# Band gaps for crystals that contain sulfur

Set: 12 crystals that contain sulfur. Quantities: band gaps. Source: HSE06 calculations in PySCF. The input structures had been relaxed with PBE first. The mean atomic mass was not computed in these runs. It is set by the composition.

\begin{tabular}{lrrr}
\hline
crystal & structure & band gap (eV) & mean atomic mass (u) \\
\hline
SnPb2S3 & P-3m1 & 0.518 & 105 \\
Hg2PbSeS2 & P3m1 & 0.716 & 125 \\
Zn2SeS & P-4m2 & 2.305 & 60 \\
CsCu3S2 & P-3m1 & 2.587 & 65 \\
Cd3HgSe2S2 & Pm & 0.956 & 95 \\
K2S & antifluorite & 3.308 & 37 \\
BaS & rock salt & 3.232 & 85 \\
PbS & rock salt & 0.880 & 120 \\
In2CS & P3m1 & 0.260 & 68 \\
Pb4SeS3 & Pm-3m & 0.921 & 125 \\
Cd2PbSeS2 & P3m1 & 1.804 & 96 \\
GeSeS & Cc & 2.884 & 61 \\
\hline
\end{tabular}

The band gap is largest for K2S and smallest for In2CS. The two values are 3.308 eV and 0.260 eV. A larger band gap usually goes with a lower mean atomic mass in this table. Not all pairs follow the trend. Pb4SeS3 has a larger band gap than In2CS (0.921 eV vs. 0.260 eV). Its mean atomic mass is higher, though: 125 u vs. 68 u. Split the table by whether the crystals contain lead. The 5 that do have a mean band gap of 0.968 eV. The others have 2.219 eV.